## Calculated values: Young's modulus and minimum optical phonon frequency of crystals of space group P-43m

Below, 7 crystals of space group P-43m with their Young's modulus and minimum optical phonon frequency, each value calculated at the MACE-MPA-0+D3(BJ) level in MACE.

\begin{tabular}{lrr}
\hline
crystal & Young's modulus (GPa) & min. optical phonon at Γ (cm⁻¹) \\
\hline
Zn3CdO4 & 85.52 & 91.9 \\
Al4Sb3As & 71.61 & 68.1 \\
NaCaIn3P4 & 42.66 & 51.9 \\
NaSrIn3P4 & 29.99 & 49.5 \\
GaIn3Sb4 & 49.73 & 39.0 \\
In4Sb3P & 46.59 & 38.7 \\
NbAg3Se4 & 26.28 & 21.6 \\
\hline
\end{tabular}

Crystals with a higher minimum optical phonon frequency tend to have a higher Young's modulus as well, though not without exceptions. NaCaIn3P4 and GaIn3Sb4 do not fit the tendency. The minimum optical phonon frequency of NaCaIn3P4 is higher (51.9 cm⁻¹ against 39.0 cm⁻¹), while its Young's modulus is lower (42.66 GPa against 49.73 GPa). Another case of this kind concerns NaSrIn3P4 and In4Sb3P. Of the two, NaSrIn3P4 has the higher minimum optical phonon frequency, 49.5 cm⁻¹ as opposed to 38.7 cm⁻¹, whereas its Young's modulus is lower: 29.99 GPa against 46.59 GPa for In4Sb3P.